## Band gaps for a set of crystals that contain gallium

We calculated the band gaps of 11 crystals that contain gallium. The method was LDA, and the program was SIESTA 5.4.2. The crystal structures were relaxed beforehand with PBE. The mean atomic mass comes from the formula alone, not from the calculations.

| crystal | mean atomic mass (u) | band gap (eV) |
|---|---|---|
| Al2Ga2SbAs3 (Cm) | 67.49 | 0.26 |
| GaIn2As3 (Cmc2_1) | 87.35 | 0.00 |
| GaIn4As5 (R3m) | 90.36 | 0.00 |
| AlGaSbAs (P3m1) | 73.35 | 0.00 |
| GaIn2N3 (Cmc2_1) | 56.90 | 0.27 |
| GaIn2BN4 (Cm) | 45.78 | 0.44 |
| Sc2GaN3 (Immm) | 33.61 | 0.75 |
| GaIn2P3 (Cmc2_1) | 65.38 | 0.66 |
| GaIn2Sb3 (Cmc2_1) | 110.77 | 0.00 |
| Al2GaP2N (Imm2) | 33.27 | 0.39 |
| Ga4In3Sb4As3 (R3m) | 95.37 | 0.00 |

The band gap shows no steady trend along GaIn2N3 0.27 eV, GaIn2P3 0.66 eV, GaIn2As3 0.00 eV, GaIn2Sb3 0.00 eV, even though only one element changes down a group. In most cases, a crystal with a higher mean atomic mass has a smaller band gap. This is a tendency, not a law. Among the departures from this tendency is GaIn2P3. Its mean atomic mass of 65.38 u exceeds the 33.27 u of Al2GaP2N, whereas its band gap (0.66 eV) is larger than the 0.39 eV found for Al2GaP2N.